**On the Poisson's ratio and mean nearest-neighbour distance of crystals that contain sulfur**

The 10 crystals that contain sulfur in the following table are characterised by their Poisson's ratio and mean nearest-neighbour distance, each value being the result of a calculation with CHGNet 0.3.0 in the chgnet package.

| crystal | Poisson's ratio | mean nearest-neighbour distance (Å) |
|---|---|---|
| CrSO6 (P4/mmm) | 0.26 | 1.68 |
| MgMnSO (Cm) | 0.33 | 2.27 |
| BaHfSO2 (P4/mmm) | 0.31 | 2.39 |
| Zn2SeS (P-4m2) | 0.28 | 2.40 |
| LiCrS2 (P-3m1) | 0.32 | 2.47 |
| MoTeS (F-43m) | 0.43 | 2.53 |
| HgS (zinc blende) | 0.39 | 2.60 |
| Cd2SeS (P-4m2) | 0.42 | 2.60 |
| Hg2SeS (P-4m2) | 0.44 | 2.63 |
| HgS (rock salt) | 0.46 | 2.79 |

The mean nearest-neighbour distance broadly follows the Poisson's ratio, so that crystals whose Poisson's ratio is higher tend to have a mean nearest-neighbour distance that is larger too. The tendency does not hold everywhere. Compared with Zn2SeS, MgMnSO has the higher Poisson's ratio (0.33 against 0.28) but a mean nearest-neighbour distance that is smaller, 2.27 Å against 2.40 Å.